Films with (100) faces: calculated ionisation energy and minimum direct gap

Below we give the ionisation energy and minimum direct gap for 12 films with (100) faces, as calculated with r2SCAN in GPAW.

<table>
<tr><th>crystal</th><th>crystal structure</th><th>film</th><th>ionisation energy (eV)</th><th>minimum direct gap (eV)</th></tr>
<tr><td>HfGeO4(100)</td><td>Cmmm</td><td>12.9 Å</td><td>8.23</td><td>1.72</td></tr>
<tr><td>Au4IN(100)</td><td>I-4m2</td><td>7.2 Å</td><td>4.63</td><td>1.37</td></tr>
<tr><td>AlIn2SbAs2(100)</td><td>Imm2</td><td>6.5 Å</td><td>5.09</td><td>0.91</td></tr>
<tr><td>ZrSO(100)</td><td>P4/nmm</td><td>5.4 Å</td><td>5.91</td><td>1.98</td></tr>
<tr><td>Mg4HgTe5(100)</td><td>I-4</td><td>15.3 Å</td><td>5.82</td><td>1.02</td></tr>
<tr><td>ZrHfO4(100)</td><td>Cmmm</td><td>10.2 Å</td><td>7.25</td><td>3.10</td></tr>
<tr><td>TiGeO4(100)</td><td>I-4m2</td><td>3.7 Å</td><td>8.48</td><td>4.40</td></tr>
<tr><td>Ag3PSe4(100)</td><td>Pmn2_1</td><td>7.8 Å</td><td>5.65</td><td>1.82</td></tr>
<tr><td>Al2GaSb2As(100)</td><td>Imm2</td><td>4.3 Å</td><td>5.46</td><td>1.95</td></tr>
<tr><td>Zn3TeSeS(100)</td><td>Imm2</td><td>8.1 Å</td><td>5.55</td><td>2.02</td></tr>
<tr><td>GeSnO4(100)</td><td>P-42_1m</td><td>4.6 Å</td><td>8.79</td><td>3.32</td></tr>
<tr><td>Si2Ge(100)</td><td>Imm2</td><td>7.8 Å, H-capped</td><td>4.76</td><td>1.43</td></tr>
</table>

GeSnO4(100) has the highest ionisation energy in the table (8.79 eV), and Au4IN(100) has the lowest ionisation energy (4.63 eV). A higher ionisation energy mostly goes with a larger minimum direct gap in this set. The trend does not hold for HfGeO4(100) and Zn3TeSeS(100). Although the ionisation energy of HfGeO4(100) is higher (8.23 eV against 5.55 eV), its minimum direct gap is smaller (1.72 eV against 2.02 eV). For the 5 entries that contain oxygen, the average ionisation energy comes to 7.73 eV, while the remaining entries average 5.28 eV.